### Elastic constant C12, formation energy and volume per atom for a set of crystals with the Heusler structure

This table holds calculated values for 14 crystals with the Heusler structure. It gives their elastic constant C12, formation energy and volume per atom. PET-OMat-S in UPET was used.

| crystal | C12 (GPa) | formation energy (eV/atom) | volume per atom (Å³) |
|---|---|---|---|
| Mn2ReSn | 212.9 | 0.28 | 14.028 |
| GaCu2Ir | 188.3 | 0.02 | 13.289 |
| TiNi2Cu | 183.5 | -0.29 | 12.164 |
| Ni2CuAg | 149.7 | 0.24 | 12.755 |
| FeCo2Sn | 141.6 | -0.02 | 13.419 |
| MnTlNi2 | 122.9 | 0.15 | 14.320 |
| Ti2NbPt | 113.5 | -0.55 | 16.111 |
| CoAg2Sb | 91.1 | 0.44 | 18.336 |
| ScInCu2 | 80.0 | -0.32 | 16.451 |
| LiCd2Ru | 78.5 | 0.08 | 17.130 |
| MnAlGa2 | 78.3 | 0.18 | 16.594 |
| CuHg2Sn | 50.4 | 0.29 | 22.385 |
| Ac2ZnHg | 35.2 | -0.35 | 31.723 |
| Li2NdSm | 24.9 | 0.14 | 27.553 |

The volume per atom and the elastic constant C12 tend to move in opposite directions. A larger volume per atom mostly goes with a lower elastic constant C12. Compare Mn2ReSn and Ni2CuAg. Mn2ReSn has a larger volume per atom, 14.028 Å³ against 12.755 Å³. Yet its elastic constant C12 is higher, 212.9 GPa against 149.7 GPa. Split the table into the 3 crystals that contain nickel and the rest. The mean volume per atom is 13.080 Å³ for the first group and 18.820 Å³ for the second.